## Elemental crystals and their Fermi velocity and elastic constant C11

Below are the Fermi velocity and elastic constant C11 of 13 elemental crystals. All values come from r2SCAN calculations run in the unnamed plane-wave code.

```
crystal  structure  mean Fermi velocity (×10⁵ m/s)  C11 (GPa)
Sc             fcc                             2.8      61.78
Y              fcc                             3.4      50.12
Hf          P6/mmm                             3.4     208.59
Ti             fcc                             3.5     136.26
Zr             fcc                             4.9     113.78
Cr             bcc                             5.7     542.78
Tc             fcc                             7.1     454.23
Ru             fcc                             7.1     511.08
Na          I4/mmm                            11.2       7.98
Cu             bcc                            11.3     157.14
Cu             fcc                            11.4     200.94
Ag             fcc                            14.7     124.05
Sn             fcc                            15.7      49.30
```

Across these crystals, elastic constant C11 does not follow Fermi velocity in any obvious way. Among these crystals, Sn has the highest Fermi velocity (15.7 ×10⁵ m/s) and Sc the lowest (2.8 ×10⁵ m/s).